**A table of crystals of three elements with their c-axis product of resistivity and mean free path and minimum optical phonon frequency**

Let us work through a set of 9 crystals of three elements. Their c-axis product of resistivity and mean free path and minimum optical phonon frequency were calculated with VASP 6.6.1 at the PBE level and are listed below.

| crystal | c-axis product of resistivity and mean free path (×10⁻¹⁶ Ω m²) | min. optical phonon at Γ (cm⁻¹) |
|---|---|---|
| NbVC2 (P-6m2) | 5.791 | 275.9 |
| FeCo2Pd (P4mm) | 13.196 | 108.2 |
| In3CoCu (P3m1) | 25.895 | 96.8 |
| Al2PtRh (P4/mmm) | 24.048 | 95.7 |
| NbSiC2 (P3m1) | 8.207 | 84.5 |
| CaCuO2 (P4/mmm) | 1017.580 | 81.7 |
| NiPtRu2 (P3m1) | 7.266 | 70.6 |
| PdIrGe (P4/nmm) | 13.052 | 33.8 |
| Sc2Si2B (I4/mmm) | 10.970 | -51.2 |

Comparing minimum optical phonon frequency with c-axis product of resistivity and mean free path, we find no clear relation between the two in this table. Of all the crystals listed, CaCuO2 has the largest c-axis product of resistivity and mean free path, 1017.580 ×10⁻¹⁶ Ω m², while NbVC2 has the smallest, 5.791 ×10⁻¹⁶ Ω m².

Before going on, check the phonon frequencies for negative values. A negative value here means the frequency is imaginary, and that in turn means the structure is not stable in this form.